## Computed minimum direct gaps, crystals that contain germanium

For 12 crystals that contain germanium, the table gives the minimum direct gaps as calculated with WC in FLEUR MaX-R8.1. We take the structures from an earlier relaxation with PBEsol. The mean atomic mass is not a calculated result. It follows from the formula.

\begin{tabular}{lrr}
\hline
crystal & minimum direct gap (eV) & mean atomic mass (u) \\
\hline
SiGe2 (P3m1) & 0.4 & 58 \\
SiGe3 (P-4m2) & 0.5 & 61 \\
Si3Ge (P-6m2) & 0.6 & 39 \\
ZrNiGe (half-Heusler) & 1.0 & 74 \\
CaMgGe (half-Heusler) & 1.1 & 46 \\
Ge3N4 (I-43d) & 1.9 & 39 \\
ZrHfGeSnO8 (Pm) & 2.0 & 49 \\
Ge2SiN4 (Imma) & 2.3 & 33 \\
HfGeO4 (P-42\_1m) & 2.5 & 53 \\
SiGeO4 (Cmmm) & 3.0 & 27 \\
Si3GeO8 (P2/m) & 3.7 & 24 \\
TiGeO4 (F-43m) & 4.5 & 31 \\
\hline
\end{tabular}

TiGeO4 shows the largest minimum direct gap in the table, at 4.5 eV, while SiGe2 has the smallest, at 0.4 eV. As a rule, where the mean atomic mass is higher, the minimum direct gap is smaller. One departure is seen for HfGeO4, whose mean atomic mass of 53 u is higher than the 39 u of Si3Ge, while its minimum direct gap of 2.5 eV is larger than the 0.6 eV of Si3Ge. ZrNiGe and SiGe2 likewise go against it. With 74 u, ZrNiGe has a higher mean atomic mass than SiGe2 with 58 u, yet the minimum direct gap of ZrNiGe (1.0 eV) is larger than that of SiGe2 (0.4 eV). For the 5 crystals that contain oxygen, the mean minimum direct gap is 3.1 eV. For all others it is 1.1 eV.